### Table of mean nearest-neighbour distance, band gap and maximum atomic spin moment for crystals that contain iodine

VASP was used with PBE+D3(BJ) to calculate mean nearest-neighbour distance, band gap and maximum atomic spin moment. The calculations cover 8 crystals that contain iodine. The table below gives the results.

```json
[
  {"crystal": "NdIO (P4/nmm)", "mean nearest-neighbour distance (Å)": 2.68, "band gap (eV)": 0.00, "max. spin moment of an atom (μB)": 2.873},
  {"crystal": "Ti2I2BrCl3 (Pm)", "mean nearest-neighbour distance (Å)": 2.51, "band gap (eV)": 0.00, "max. spin moment of an atom (μB)": 0.067},
  {"crystal": "MnI2 (P4/mmm)", "mean nearest-neighbour distance (Å)": 2.73, "band gap (eV)": 0.00, "max. spin moment of an atom (μB)": 4.254},
  {"crystal": "ScVAs2I2 (Cm)", "mean nearest-neighbour distance (Å)": 2.61, "band gap (eV)": 0.00, "max. spin moment of an atom (μB)": 1.527},
  {"crystal": "Ti2IBr2Cl3 (Pm)", "mean nearest-neighbour distance (Å)": 2.49, "band gap (eV)": 0.00, "max. spin moment of an atom (μB)": 0.127},
  {"crystal": "Ni3CuI8 (C2/m)", "mean nearest-neighbour distance (Å)": 2.70, "band gap (eV)": 0.00, "max. spin moment of an atom (μB)": 1.133},
  {"crystal": "VSbAs2I2 (P-6m2)", "mean nearest-neighbour distance (Å)": 2.83, "band gap (eV)": 0.00, "max. spin moment of an atom (μB)": 0.995},
  {"crystal": "Sr3Fe2I2O5 (I4/mmm)", "mean nearest-neighbour distance (Å)": 2.34, "band gap (eV)": 0.00, "max. spin moment of an atom (μB)": 3.296}
]
```

No clear tendency links the maximum atomic spin moment to the mean nearest-neighbour distance in these data. The mean nearest-neighbour distance is largest for VSbAs2I2 (2.83 Å) and smallest for Sr3Fe2I2O5 (2.34 Å).